## A table of bulk modulus, shear modulus and mean nearest-neighbour distance for crystals that contain oxygen

For 10 crystals that contain oxygen, the bulk modulus, shear modulus and mean nearest-neighbour distance were computed with SevenNet-0 in SevenNet, and the results appear in the table. No calculation was needed for the mean atomic mass, which followed from each formula.

<table>
<tr><th>crystal</th><th>mean atomic mass (u)</th><th>bulk modulus (GPa)</th><th>shear modulus (GPa)</th><th>mean nearest-neighbour distance (Å)</th></tr>
<tr><td>SnSiO4 (P-3m1)</td><td>35</td><td>99</td><td>26</td><td>1.7399</td></tr>
<tr><td>Nb4AgBiO12 (P-1)</td><td>49</td><td>44</td><td>17</td><td>1.9168</td></tr>
<tr><td>Ca2VFeO6 (P4/mmm)</td><td>28</td><td>146</td><td>72</td><td>2.0399</td></tr>
<tr><td>SnO2 (Pbca)</td><td>50</td><td>149</td><td>62</td><td>2.0759</td></tr>
<tr><td>Ca3ZnCu2O6 (P2/m)</td><td>34</td><td>114</td><td>56</td><td>2.0762</td></tr>
<tr><td>Mg3ZnO4 (P2/m)</td><td>25</td><td>148</td><td>82</td><td>2.1247</td></tr>
<tr><td>BaSrHfTiO6 (Pmmm)</td><td>55</td><td>165</td><td>95</td><td>2.1834</td></tr>
<tr><td>Ba2RuSnO6 (Fm-3m)</td><td>59</td><td>138</td><td>63</td><td>2.2272</td></tr>
<tr><td>BaSrPb2O6 (P4/mmm)</td><td>74</td><td>101</td><td>42</td><td>2.3321</td></tr>
<tr><td>Ca6SeSO4 (P-3m1)</td><td>35</td><td>72</td><td>43</td><td>2.5460</td></tr>
</table>

The shear modulus and the bulk modulus tended to go up together in this table. One exception was Ca2VFeO6 compared with SnO2. Its shear modulus was higher, at 72 GPa versus 62 GPa, but its bulk modulus, at 146 GPa, was lower than the 149 GPa of SnO2. Among these crystals, BaSrHfTiO6 had the highest bulk modulus, at 165 GPa, and Nb4AgBiO12 the lowest, at 44 GPa.